# Computed minimum optical phonon frequency and formation energy: crystals that contain copper

In the table, 10 crystals that contain copper are given with their minimum optical phonon frequency and formation energy, which were obtained from MACE-MPA-0 calculations in MACE.

```
crystal,min. optical phonon at Γ (cm⁻¹),formation energy (eV/atom)
LaYCu2Sb4 (P4mm),16.93,-0.681
Cu3SbS4 (I-43m),-137.45,0.335
In4CuAg (I422),50.50,-0.004
Co3Cu2Ru (P3m1),63.30,0.112
Cu2ICl (R-3m),-82.87,-0.139
CuPt (R-3m),100.79,-0.166
Co2Ni2Cu (Immm),117.31,0.031
CoCu2Se3 (P-6m2),-96.52,-0.051
ScInCu2S4 (P222_1),38.61,-0.815
CuSnSb2 (Heusler),-37.54,0.316
```

For Co2Ni2Cu, a minimum optical phonon frequency of 117.31 cm⁻¹ is calculated, which is the highest in the table. The lowest minimum optical phonon frequency is that of Cu3SbS4, -137.45 cm⁻¹. In this table, formation energy and minimum optical phonon frequency do not appear to be related in any clear way. The mean minimum optical phonon frequency is -52.69 cm⁻¹ for the 3 crystals that contain antimony and 27.30 cm⁻¹ for all others. Where a phonon frequency in the table is shown with a minus sign, an imaginary frequency is meant, and the structure is not stable in this form.